# Table of formation energy, density and mean nearest-neighbour distance for crystals of space group C2/m that contain tungsten

For each of 9 crystals of space group C2/m that contain tungsten, the table gives formation energy, density and mean nearest-neighbour distance. Values are results of SevenNet-l3i5 calculations carried out with SevenNet 0.13.0.

| crystal | formation energy (eV/atom) | density (g/cm³) | mean nearest-neighbour distance (Å) |
|---|---|---|---|
| FeNiW4B4 | -0.457 | 14.23 | 2.10 |
| Ti5WC6 | -0.786 | 6.67 | 2.16 |
| Ta2WC3 | -0.366 | 14.60 | 2.20 |
| CrWSi4 | -0.337 | 7.41 | 2.53 |
| W2As3 | -0.112 | 11.04 | 2.54 |
| NbW3Si6Ge2 | -0.289 | 9.19 | 2.64 |
| WMo2Si2Ge4 | -0.190 | 8.96 | 2.67 |
| Zr2Cr2ReW | -0.188 | 10.80 | 2.72 |
| Zr2V2ReW | -0.235 | 10.40 | 2.76 |

A higher formation energy mostly goes with a larger mean nearest-neighbour distance in this set. W2As3 and Zr2V2ReW do not follow this tendency. W2As3 has the higher formation energy (-0.112 eV/atom against -0.235 eV/atom), but its mean nearest-neighbour distance (2.54 Å) is smaller than that of Zr2V2ReW (2.76 Å). At the upper end of the mean nearest-neighbour distance range is Zr2V2ReW with 2.76 Å. At the lower end is FeNiW4B4 with 2.10 Å.